Data on crystals of space group C2/m that contain sulfur: band gaps

Calculated with LDA in VASP, the band gaps of 8 crystals of space group C2/m that contain sulfur are set out below. Before these calculations, the crystal structures were relaxed with PBE. Unlike the other values, the mean atomic mass is fixed by the formula and was not calculated.

```
crystal,mean atomic mass (u),band gap (eV)
Cr2CuS4,42,0.0
Mn5CdS6,48,0.0
Co2NiSn2S2,68,0.0
Ge6Te3Se2S,84,0.2
CdBiS2Br,93,1.6
Sn6Te3Se2S,107,0.0
Pb3SeS2,127,0.3
Pb6Te3Se2S,151,0.5
```

The band gap follows no single direction through the series Ge6Te3Se2S 0.2 eV, Sn6Te3Se2S 0.0 eV, Pb6Te3Se2S 0.5 eV. The band gaps and mean atomic masses broadly rise together: crystals with a larger band gap mostly show a higher mean atomic mass.

Compare Ge6Te3Se2S with Sn6Te3Se2S: the band gap is 0.2 eV for Ge6Te3Se2S and 0.0 eV for Sn6Te3Se2S, so larger for Ge6Te3Se2S, whereas the mean atomic mass of Ge6Te3Se2S, 84 u, is lower than that of Sn6Te3Se2S, 107 u. The comparison of CdBiS2Br with Pb3SeS2 gives a further exception. The band gap is 1.6 eV for CdBiS2Br and 0.3 eV for Pb3SeS2, so CdBiS2Br has the larger band gap, yet its mean atomic mass of 93 u is lower than the value of 127 u for Pb3SeS2.